### Crystals that contain indium: mean nearest-neighbour distance and density

For 10 crystals that contain indium, the table gives the mean nearest-neighbour distance and density. The calculations used r2SCAN as implemented in VASP 6.6.1. Unlike the other columns, the mean atomic mass comes from the formula, not from the calculations.

| crystal | structure | mean atomic mass (u) | mean nearest-neighbour distance (Å) | density (g/cm³) |
|---|---|---|---|---|
| InBP2 | P-4m2 | 46.9 | 2.223 | 4.4 |
| In2B2AsP3 | R3m | 52.4 | 2.183 | 4.6 |
| Ba2GaInO4F2 | I4/mmm | 56.1 | 2.175 | 6.6 |
| Al5InAs6 | Pmm2 | 58.3 | 2.468 | 4.1 |
| Al2GaInSe4 | I222 | 69.3 | 2.576 | 4.6 |
| In4BrCl3 | Cm | 80.7 | 2.864 | 4.4 |
| In2Se | Pn-3m | 102.9 | 2.926 | 3.3 |
| In2SbAs | P-6m2 | 106.6 | 2.918 | 6.8 |
| In3Ag12Au | Pmmm | 114.7 | 2.919 | 10.5 |
| In2AgAu | P3m1 | 133.6 | 2.861 | 10.3 |

In general, a larger mean nearest-neighbour distance goes with a higher mean atomic mass, with some exceptions. An exception is In2Se. Its mean nearest-neighbour distance is larger than that of In2AgAu (2.926 Å against 2.861 Å), but its mean atomic mass is lower: 102.9 u against 133.6 u. The mean nearest-neighbour distance is largest for In2Se and smallest for Ba2GaInO4F2.